Calculated values of gap between filled and empty levels, distance to the site's neighbours and maximum atomic spin moment are reported here for 10 point defects in crystals that contain hafnium. They were obtained with VASP 6.6.1 at the PBEsol level.

```
crystal,crystal structure,defect,gap between filled and empty levels (eV),mean distance to neighbours (Å),max. spin moment of an atom (μB)
Hf2GeSnO6,–,"Nb-doped, sheet, cell of 30 atoms",0.00,2.0444,0.552
Hf2TiVO8,Cm,4.17% N,0.02,1.9332,0.896
HfGe5N8,I-4,"Al-doped, cell of 28 atoms",0.00,1.9123,0.062
Zr3HfO8,I-42m,"Nb-doped, cell of 48 atoms",0.00,2.0012,0.713
HfTi3O8,P2/m,6.25% Cl,0.03,2.3653,0.378
HfSnO4,I4_1md,6.25% N,0.62,2.1227,0.526
ZrHfN2Cl2,–,"In-doped, sheet, cell of 24 atoms",0.46,2.3066,0.414
HfSiO4,I4_1/amd,"Br-doped, cell of 36 atoms",0.88,2.4384,0.228
HfO2,P4_2/nmc,"Y-doped, cell of 24 atoms",0.00,2.2761,0.067
HfTiO4,Cm,16.7% Nb,0.15,2.0206,0.266
```

The maximum atomic spin moment ranges from 0.062 μB for Al-doped HfGe5N8 to 0.896 μB for Hf2TiVO8 with 4.17% N. For the crystals considered here, knowing the maximum atomic spin moment gives little indication of the distance to the site's neighbours.